**Films with (110) faces that contain phosphorus: ionisation energy, band gap and mean nearest-neighbour distance**

What follows is a table of 11 films with (110) faces that contain phosphorus together with their ionisation energy, band gap and mean nearest-neighbour distance. The values are not measured but calculated, using PBEsol as implemented in VASP.

```
crystal        crystal structure                     film  ionisation energy (eV)  band gap (eV)  mean nearest-neighbour distance (Å)
In2SbP(110)                    –    9 Å, P at the surface                   4.852            0.5                                 2.63
YInP2(110)                     –    8 Å, Y at the surface                   4.455            0.5                                 2.61
In2AsP(110)                    –    9 Å, P at the surface                   5.116            0.9                                 2.56
Al3Sb2P(110)                   –   13 Å, P at the surface                   4.941            0.5                                 2.52
InP(110)                       –    8 Å, P at the surface                   5.225            1.3                                 2.52
Al5As2P3(110)                  –  10 Å, As at the surface                   5.488            0.7                                 2.36
AlP(110)             zinc blende                   17.4 Å                   5.713            1.0                                 2.35
Ga2AsP(110)                    –   8 Å, As at the surface                   4.993            0.9                                 2.35
Ga3AsP2(110)              Cmc2_1                    3.8 Å                   5.696            2.0                                 2.31
MgSiP2(110)                I-42d                   12.2 Å                   5.472            1.1                                 2.29
BPC2(110)                 P222_1                    5.7 Å                   4.790            0.2                                 1.60
```

Of the crystals listed, Ga3AsP2(110) has the largest band gap, 2.0 eV, and BPC2(110) the smallest, at 0.2 eV. The ionisation energy broadly follows the band gap, so that crystals whose band gap is larger tend to have an ionisation energy that is higher too. A departure from this tendency is seen for InP(110) and Al5As2P3(110). Of the two, InP(110) has the larger band gap, 1.3 eV compared with 0.7 eV, whereas its ionisation energy, 5.225 eV, is lower than the 5.488 eV of Al5As2P3(110).